The densities of states near the Fermi level shown here for 11 crystals that contain ruthenium were obtained by calculation, with BLYP as the method and SIESTA 5.4.2 as the program. The crystal structures were relaxed beforehand with PBE. The mean atomic mass in the table is taken from the formula rather than from the calculations.

| crystal | mean atomic mass (u) | DOS within 0.2 eV of the Fermi level (states/eV per atom) |
|---|---|---|
| Co2PdRuGe2 (P-6m2) | 78.44 | 1.2 |
| TiCo2RuSi4 (R-3m) | 47.39 | 0.5 |
| PtRu2 (Immm) | 132.41 | 0.9 |
| VRuO4 (Cmmm) | 36.00 | 0.6 |
| GaRu3 (P6_3/mmc) | 93.23 | 1.4 |
| NbRuN2 (P3m1) | 55.50 | 0.4 |
| NbRuO4 (Cmmm) | 43.00 | 0.6 |
| CaLaRu2O6 (Fm-3m) | 47.71 | 0.6 |
| CoRuMo2Si2 (Pmmm) | 68.01 | 0.7 |
| Co2PtRuSi4 (R-3m) | 65.79 | 0.5 |
| KLaRu2Se6 (P4/mmm) | 85.40 | 1.1 |

The highest density of states near the Fermi level in the table belongs to GaRu3, at 1.4 states/eV per atom, and the lowest to NbRuN2, at 0.4 states/eV per atom. If we compare the mean atomic mass with the density of states near the Fermi level, we find that the two rise together for the most part. NbRuN2 does not fit this tendency: its mean atomic mass is higher than that of VRuO4 (55.50 u against 36.00 u), yet its density of states near the Fermi level is lower (0.4 states/eV per atom against 0.6 states/eV per atom). Another case runs against the tendency. Co2PtRuSi4 has a higher mean atomic mass than NbRuO4, 65.79 u compared with 43.00 u, but its density of states near the Fermi level of 0.5 states/eV per atom is lower than the 0.6 states/eV per atom found for NbRuO4. Averaged over the 3 crystals that contain silicon, the density of states near the Fermi level comes to 0.6 states/eV per atom. For the remaining crystals the mean is 0.8 states/eV per atom.